This page collects calculated shear modulus, volume per atom and density for 8 crystals that contain oxygen. The calculations used SevenNet-0 as implemented in SevenNet.

```
crystal            shear modulus (GPa)  volume per atom (Å³)  density (g/cm³)
SiSbAsO7 (P6_3)                  28.89                  14.4              3.9
Ti2SiGeO8 (C2/m)                120.41                   9.8              4.6
MgTiO3 (R-3c)                    87.71                  10.5              3.8
ZnCuO2 (Ima2)                    23.37                  12.1              5.5
LuAl2BiO6 (R3)                   85.48                  10.8              8.2
MgZn2CdO4 (I-42m)                34.85                  13.4              5.1
K2O (P-3)                         5.45                  22.5              2.3
Zn2CuO3 (Cm)                     26.81                  12.2              5.5
```

Ti2SiGeO8 has the highest shear modulus, at 120.41 GPa. K2O has the lowest, at 5.45 GPa. Sorting by shear modulus roughly reverses the order by volume per atom: a higher shear modulus mostly goes with a smaller volume per atom. An exception appears with SiSbAsO7, whose shear modulus of 28.89 GPa exceeds that of ZnCuO2 (23.37 GPa). Its volume per atom, 14.4 Å³, is nevertheless larger than that of ZnCuO2, 12.1 Å³. Crystals that contain zinc (3 of them) average 28.34 GPa in shear modulus, compared with 65.59 GPa for the remaining entries.